The table below gives the density of states near the Fermi level and net spin moment per atom of 13 crystals that contain hafnium, calculated with PBEsol in SIESTA 5.4.2.

```
crystal	DOS within 0.2 eV of the Fermi level (states/eV per atom)	net moment per atom (μB)
Hf2CoNi3Si4 (P-4m2)	0.6	0.0
Hf3Co3SiGe2 (P-6)	0.7	0.0
Hf2CoNi3Si4 (C222)	0.6	0.1
HfVO4 (R-3m)	0.5	0.2
HfVN2 (Imm2)	0.5	0.2
HfTiCr2N2 (Pm)	0.7	0.2
La2HfMnO6 (P4/mmm)	0.4	0.3
HfTiCrN3 (Imm2)	0.3	0.3
HfTiCrN3 (I4mm)	0.4	0.4
HfCrC2 (P4/mmm)	0.5	0.4
Zr2HfCr (Pmmm)	1.5	0.5
ZrHfCo4Ni4 (Cmmm)	1.0	0.6
HfCr2N3 (I4/mmm)	0.4	0.9
```

As far as this table shows, the net spin moment per atom gives no clear indication of the density of states near the Fermi level. The mean net spin moment per atom is 0.0 μB for the 3 crystals that contain silicon, against 0.4 μB for the rest.